Using VASP at the PBE level, the maximum shift of a host atom, defect formation energy and maximum gap near the Fermi level were worked out for 7 lithium interstitials in crystals that contain oxygen, as the table shows.

<table>
<tr><th>crystal</th><th>crystal structure</th><th>defect</th><th>max. shift of a host atom (Å)</th><th>defect formation energy (eV)</th><th>max. gap near the Fermi level (eV)</th></tr>
<tr><td>SiO2</td><td>P3_121</td><td>Li interstitial, cell of 28 atoms</td><td>0.15</td><td>1.3</td><td>5.415</td></tr>
<tr><td>ZrHfO4</td><td>Pc</td><td>Li interstitial, cell of 25 atoms</td><td>0.19</td><td>1.1</td><td>3.699</td></tr>
<tr><td>MgO</td><td>rock salt</td><td>Li interstitial, cell of 55 atoms</td><td>0.24</td><td>4.9</td><td>4.496</td></tr>
<tr><td>SrSnO3</td><td>cubic perovskite</td><td>Li interstitial, cell of 41 atoms</td><td>0.38</td><td>0.5</td><td>1.048</td></tr>
<tr><td>Li2HfWO6</td><td>R3</td><td>Li interstitial, cell of 41 atoms</td><td>0.46</td><td>-0.6</td><td>2.951</td></tr>
<tr><td>Li2NbSbO6</td><td>R3</td><td>Li interstitial, cell of 41 atoms</td><td>0.48</td><td>-1.0</td><td>2.617</td></tr>
<tr><td>ZnAl4CdO8</td><td>F-43m</td><td>Li interstitial, cell of 29 atoms</td><td>0.96</td><td>2.1</td><td>2.924</td></tr>
</table>

Broadly, the crystals with the larger maximum gaps near the Fermi level were those with the smaller maximum shifts of a host atom. A counterexample came from the Li interstitial in ZnAl4CdO8 and the Li interstitial in SrSnO3: with 2.924 eV the maximum gap near the Fermi level of the Li interstitial in ZnAl4CdO8 was larger than the 1.048 eV of the Li interstitial in SrSnO3, but its maximum shift of a host atom of 0.96 Å was larger than 0.38 Å.

The defect energies were for neutral defects, with atoms taken from or given to the pure elements.